The table lists the elastic constant C44 and lattice parameter a of 10 crystals of the Cu3Au type that contain tin, as calculated with PET-OMat-S in UPET 0.3.1.

| crystal | C44 (GPa) | a (Å) |
|---|---|---|
| Mg3Sn | 20 | 4.480 |
| YSn3 | 21 | 4.724 |
| CaSn3 | 21 | 4.774 |
| La3Sn | 28 | 5.042 |
| LaSn3 | 34 | 4.817 |
| CeSn3 | 40 | 4.721 |
| Pt3Sn | 64 | 4.059 |
| Ti3Sn | 64 | 4.159 |
| Pd3Sn | 70 | 4.039 |
| Ni3Sn | 92 | 3.723 |

Crystals with a higher elastic constant C44 tend to have a smaller lattice parameter a. An exception is formed by LaSn3 and Mg3Sn: the elastic constant C44 of LaSn3 (34 GPa) is higher than that of Mg3Sn (20 GPa), yet its lattice parameter a (4.817 Å) is larger than that of Mg3Sn (4.480 Å).

The largest lattice parameter a in the table is found for La3Sn (5.042 Å), the smallest for Ni3Sn (3.723 Å). When one element is replaced by its heavier group homologues, as in Ni3Sn 3.723 Å, Pd3Sn 4.039 Å, Pt3Sn 4.059 Å, the lattice parameter a is found to increase at each step.